Summary: transverse speed of sound, density and mean nearest-neighbour distance of crystals of two elements

For 9 crystals of two elements I computed the transverse speed of sound, density and mean nearest-neighbour distance with BLYP+D3(BJ) in SIESTA 5.4.2. The table gives the results. The mean atomic mass requires no calculation beyond the formula itself.

```
crystal               transverse speed of sound (km/s)  density (g/cm³)  mean nearest-neighbour distance (Å)  mean atomic mass (u)
Mg3As2 (P-3m1)                                   2.973            3.666                               2.6310                 44.55
ZnTe (P6_222)                                    2.260            6.368                               2.6681                 96.49
Mg2Si (antifluorite)                             5.089            2.091                               2.7046                 25.56
HgTe (P3_221)                                    1.607            9.503                               2.8003                164.09
Mg3Sb2 (P-3m1)                                   2.365            4.207                               2.8426                 63.29
Mg3Bi2 (P-3m1)                                   1.822            6.074                               2.9261                 98.17
MgTe (rock salt)                                 2.871            4.994                               2.9339                 75.95
Sr2Si (antifluorite)                             2.312            3.169                               3.2586                 67.78
Ba2Si (antifluorite)                             1.520            4.009                               3.4405                100.92
```

- Crystals with a higher mean atomic mass mostly have a lower transverse speed of sound.
- One exception is HgTe: its mean atomic mass is higher than that of Ba2Si (164.09 u against 100.92 u), yet its transverse speed of sound is higher (1.607 km/s against 1.520 km/s).
- Mg2Si has the highest transverse speed of sound in the table (5.089 km/s), and Ba2Si has the lowest transverse speed of sound (1.520 km/s).
- Replacing one element by the next in its group, as in Mg3As2 2.973 km/s, Mg3Sb2 2.365 km/s, Mg3Bi2 1.822 km/s, lowers the transverse speed of sound at each step.